# Computed values of minimum direct gaps, crystals that contain oxygen

This table holds the calculated minimum direct gaps of 15 crystals that contain oxygen. The calculations were done in Quantum ESPRESSO at the PBE+U level. The crystal structures had been relaxed with r2SCAN before these calculations. Unlike the other columns, the mean atomic mass is simply worked out from the formula.

| crystal | structure | minimum direct gap (eV) | mean atomic mass (u) |
|---|---|---|---|
| MgZnSi2O6 | C2/c | 4.469 | 24 |
| CaTiO3 | Pnma | 2.774 | 27 |
| MgTi2ZnO6 | C2/c | 3.909 | 28 |
| CaGeO3 | Pnma | 2.346 | 32 |
| MgZnGe2O6 | C2/c | 2.726 | 33 |
| MgSc2PbO6 | Imm2 | 0.590 | 42 |
| CaTi2PbO6 | P4/mmm | 2.429 | 44 |
| SrTi2PbO6 | P4/mmm | 2.384 | 49 |
| BaTi2PbO6 | P4/mmm | 2.298 | 54 |
| Ba2TiSnO6 | Fm-3m | 2.822 | 54 |
| Ba2TiPbO6 | Fm-3m | 1.458 | 63 |
| ZrTiPb2O6 | R3m | 2.893 | 65 |
| ZrTiPb2O6 | P4mm | 2.932 | 65 |
| ZrTiPb2O6 | Amm2 | 2.893 | 65 |
| HfTiPb2O6 | P4/mmm | 2.133 | 74 |

- The minimum direct gap is largest for MgZnSi2O6 (4.469 eV) and smallest for MgSc2PbO6 (0.590 eV).
- For these crystals, the mean atomic mass and the minimum direct gap appear to be unrelated.
- The 3 crystals that contain zinc have a mean minimum direct gap of 3.701 eV, while the others average 2.329 eV.
- The series CaTi2PbO6 2.429 eV, SrTi2PbO6 2.384 eV, BaTi2PbO6 2.298 eV shows a steady drop in the minimum direct gap as the element moves down the group.

Keep in mind that calculations like these don't show whether all of these crystals can actually be made. Some of them exist only on paper.